## Results for crystals of space group Fm-3m: longitudinal speed of sound, elastic constant C11 and mean nearest-neighbour distance

For 8 crystals of space group Fm-3m, the table gives the longitudinal speed of sound, elastic constant C11 and mean nearest-neighbour distance as calculated with GFN1-xTB in tblite 0.8.0.

```
crystal,longitudinal speed of sound (km/s),C11 (GPa),mean nearest-neighbour distance (Å)
Pt7Sn,3.47,235.12,2.87
AlPd7,4.03,155.56,2.79
Ir7W,4.34,373.36,2.78
TiIr7,4.37,331.72,2.77
Rh7W,5.18,328.08,2.73
TiRh7,5.33,288.93,2.72
Ir7Sb,4.26,362.89,2.72
Rh7Sn,5.31,311.01,2.70
```

As a tendency, the mean nearest-neighbour distance is smaller in those crystals whose longitudinal speed of sound is higher. The tendency does not hold for TiIr7 and Ir7Sb. Although TiIr7 has a higher longitudinal speed of sound (4.37 km/s, compared with 4.26 km/s), its mean nearest-neighbour distance is larger: 2.77 Å against 2.72 Å.

Among the crystals, 3 contain rhodium. Their longitudinal speeds of sound average 5.27 km/s, those of the others 4.09 km/s. No crystal here exceeds TiRh7 in longitudinal speed of sound, and none falls below Pt7Sn.